Computed formation energy and density of states near the Fermi level of selected crystals that contain tantalum

This table lists the formation energy and density of states near the Fermi level of 10 crystals that contain tantalum, calculated with PBEsol in ABINIT 10.8.3. Unlike the other columns, the mean atomic mass is obtained from the formula alone.

\begin{tabular}{lrrr}
\hline
crystal & formation energy (eV/atom) & mean atomic mass (u) & DOS within 0.2 eV of the Fermi level (states/eV per atom) \\
\hline
TaV2 (cubic Laves) & -0.11 & 94 & 1.3 \\
TiTaMo2 (Cmm2) & -0.04 & 105 & 1.1 \\
Ta2W (Fmmm) & -0.04 & 182 & 0.9 \\
TaP4 (P4/mmm) & -0.29 & 61 & 0.4 \\
TaW3 (Fm-3m) & -0.09 & 183 & 0.4 \\
Ta2NbC3 (Immm) & -0.66 & 82 & 0.3 \\
HfTa3C4 (P4/mmm) & -0.78 & 96 & 0.3 \\
HfTa3NbC5 (I4mm) & -0.75 & 87 & 0.3 \\
TaSi2 (I4/mmm) & -0.50 & 79 & 0.3 \\
TaMoSi3Ge (Amm2) & -0.45 & 72 & 0.3 \\
\hline
\end{tabular}

Separating the 3 crystals that contain carbon from the others gives mean values of the formation energy of -0.73 eV/atom and -0.22 eV/atom, respectively. As a tendency, the formation energy is higher for crystals whose density of states near the Fermi level is higher. The tendency does not hold for TaV2 and Ta2W. Although the density of states near the Fermi level of TaV2 is higher (1.3 states/eV per atom compared with 0.9 states/eV per atom), its formation energy, -0.11 eV/atom, is lower than that of Ta2W, -0.04 eV/atom.